## Calculated mean nearest-neighbour distance and band gap across crystals of space group Imm2

Calculations with optB88-vdW in CP2K supply the mean nearest-neighbour distance and band gap of the 16 crystals of space group Imm2 gathered in the following table. Mean atomic masses are taken from the formula rather than from the calculations.

| crystal | mean nearest-neighbour distance (Å) | band gap (eV) | mean atomic mass (u) |
|---|---|---|---|
| Al2GaP3 | 2.3821 | 1.84 | 36.1 |
| Si3Ge2 | 2.3936 | 0.54 | 45.9 |
| Al2GaAs3 | 2.4830 | 1.17 | 58.1 |
| Ti2WMoCN | 2.0539 | 0.00 | 66.9 |
| AlGa4As5 | 2.4914 | 0.26 | 68.0 |
| ReWMo2S8 | 2.4134 | 0.00 | 68.2 |
| Al2GaSb3 | 2.7005 | 0.68 | 81.5 |
| Hf2NbCN2 | 2.2387 | 0.00 | 81.7 |
| Ta3Nb2Si2C3 | 2.2903 | 0.00 | 82.1 |
| AlGa4Sb3As2 | 2.5677 | 0.00 | 82.1 |
| WMo3Se8 | 2.5618 | 0.92 | 92.0 |
| LiIn2BiSeS | 2.6214 | 0.00 | 92.8 |
| TiWAs2 | 2.5753 | 0.00 | 95.4 |
| AlPd3Pb2Cl2 | 2.6559 | 0.00 | 103.9 |
| AlPd3Pb2Br2 | 2.7223 | 0.00 | 115.1 |
| ScHfW2Mo2 | 2.8309 | 0.00 | 130.5 |

With 2.8309 Å, ScHfW2Mo2 has the largest mean nearest-neighbour distance in the table, and Ti2WMoCN has the smallest, at 2.0539 Å. Where the mean atomic mass is higher, the mean nearest-neighbour distance is usually larger too. For Hf2NbCN2, the mean atomic mass of 81.7 u exceeds the 58.1 u of Al2GaAs3, yet its mean nearest-neighbour distance is smaller, 2.2387 Å against 2.4830 Å, contrary to the trend. A further exception is found for Ta3Nb2Si2C3 and AlGa4As5. Ta3Nb2Si2C3 has the higher mean atomic mass (82.1 u against 68.0 u), yet its mean nearest-neighbour distance of 2.2903 Å is smaller than the 2.4914 Å of AlGa4As5. Ti2WMoCN and AlGa4As5 have nearly the same mean atomic mass (66.9 u and 68.0 u) but clearly different mean nearest-neighbour distances (2.0539 Å and 2.4914 Å). In the series Al2GaP3 2.3821 Å, Al2GaAs3 2.4830 Å, Al2GaSb3 2.7005 Å, the mean nearest-neighbour distance increases steadily from one member to the next.